This table holds calculated mean nearest-neighbour distance and density for 18 crystals of space group Cm. I ran the calculations in Quantum ESPRESSO 7.5 at the PBEsol level. The column with the mean atomic mass is taken from the formula, not from the calculations.

| crystal | mean nearest-neighbour distance (Å) | mean atomic mass (u) | density (g/cm³) |
|---|---|---|---|
| In2PN | 2.275 | 69 | 5.70 |
| MgZnO2 | 1.967 | 30 | 4.27 |
| Zr4HfV2N7 | 2.146 | 53 | 8.13 |
| Al2GaIn3N6 | 1.960 | 46 | 5.87 |
| Hg4TeSeS2 | 2.598 | 134 | 7.82 |
| Zr3Hf3N4 | 2.256 | 87 | 10.34 |
| GeSnTe2 | 2.906 | 112 | 6.52 |
| Co3RuSi2Ge2 | 2.341 | 60 | 7.79 |
| ZnCd3Se4 | 2.540 | 90 | 5.59 |
| Sr3La4 | 3.734 | 117 | 4.81 |
| AlB3As2P2 | 2.053 | 34 | 3.87 |
| AlBiO3 | 1.922 | 57 | 8.08 |
| Al3Ga3As2P4 | 2.373 | 47 | 3.70 |
| Li4Sb3Br3 | 2.612 | 63 | 3.78 |
| In2Ag2Si | 2.800 | 95 | 8.07 |
| Cd4Te3Se | 2.730 | 114 | 5.77 |
| Hg3PbTe4 | 2.834 | 165 | 7.98 |
| ScGaB2N4 | 1.680 | 24 | 4.44 |

In most pairs of crystals, the one with the larger mean nearest-neighbour distance also has the higher mean atomic mass. One deviation concerns GeSnTe2 and Hg4TeSeS2: with 2.906 Å against 2.598 Å, GeSnTe2 has the larger mean nearest-neighbour distance, yet its mean atomic mass, 112 u, is lower than the 134 u of Hg4TeSeS2.